# Calculated substitution energy, change in volume per atom and distance to the site's neighbours of mercury-doped crystals that contain nitrogen

All substitution energy, change in volume per atom and distance to the site's neighbours values for the 6 mercury-doped crystals that contain nitrogen below were calculated in SevenNet 0.13.0 at the SevenNet-l3i5 level.

```
crystal	crystal structure	defect	substitution energy (eV)	change in volume (%)	mean distance to neighbours (Å)
ScAlInN3	P3m1	Hg-doped, cell of 36 atoms	2.93	0.39	2.2462
LiZnN	half-Heusler	Hg-doped, cell of 48 atoms	4.50	4.29	2.3938
InN	wurtzite	Hg-doped, cell of 36 atoms	2.70	0.35	2.2977
Al2InN3	P3m1	Hg-doped, cell of 36 atoms	5.77	2.69	2.2698
Al2Ga2AsN3	P3m1	Hg-doped, cell of 32 atoms	4.54	4.60	2.2376
Y2Sc2InN5	R3m	Hg-doped, cell of 40 atoms	2.42	0.44	2.4414
```

There is a general tendency for the change in volume per atom to be larger in crystals whose substitution energy is higher. The tendency does not hold for every pair. Hg-doped ScAlInN3 has the higher substitution energy (2.93 eV against 2.42 eV for Hg-doped Y2Sc2InN5), yet its change in volume per atom of 0.39 % is smaller than that of Hg-doped Y2Sc2InN5, at 0.44 %. For the 3 crystals that contain aluminium, the mean substitution energy comes to 4.41 eV, and for the others to 3.21 eV. Each defect is taken as neutral, and its energy is referred to the pure elements as the source and sink of atoms.